Listed below are 10 crystals that contain hafnium together with their formation energy, density of states near the Fermi level and volume per atom, as obtained from calculations with LDA in GPAW.

\begin{tabular}{lrrr}
\hline
crystal & formation energy (eV/atom) & DOS within 0.2 eV of the Fermi level (states/eV per atom) & volume per atom (Å³) \\
\hline
HfTaSi4 (F222) & -0.5778 & 0.22 & 14.72 \\
HfSi (Pnma) & -0.9013 & 0.22 & 16.36 \\
Zr3HfCN3 (Pm-3m) & -1.9087 & 0.28 & 11.62 \\
Hf3TiN4 (P4/mmm) & -2.1223 & 0.34 & 10.73 \\
Hf2BC (R-3m) & -0.7227 & 0.38 & 12.68 \\
HfTiGe2 (Amm2) & -0.5438 & 0.44 & 16.45 \\
Zr2HfWSi4 (Pm) & -0.7026 & 0.50 & 15.86 \\
HfTaC (R3m) & -0.6127 & 0.60 & 14.40 \\
HfInRh2 (Heusler) & -0.7854 & 0.83 & 16.06 \\
ZrHf (CsCl type) & 0.0947 & 1.60 & 20.76 \\
\hline
\end{tabular}

The volume per atom and the formation energy show a broad tendency to go together. Crystals with a larger volume per atom mostly also have a higher formation energy. A counterexample is provided by HfSi and HfTaC. The former has the larger volume per atom, 16.36 Å³ as opposed to 14.40 Å³, but the lower formation energy, -0.9013 eV/atom as opposed to -0.6127 eV/atom. Among the entries, ZrHf has the largest volume per atom, at 20.76 Å³, and Hf3TiN4 has the smallest volume per atom, at 10.73 Å³.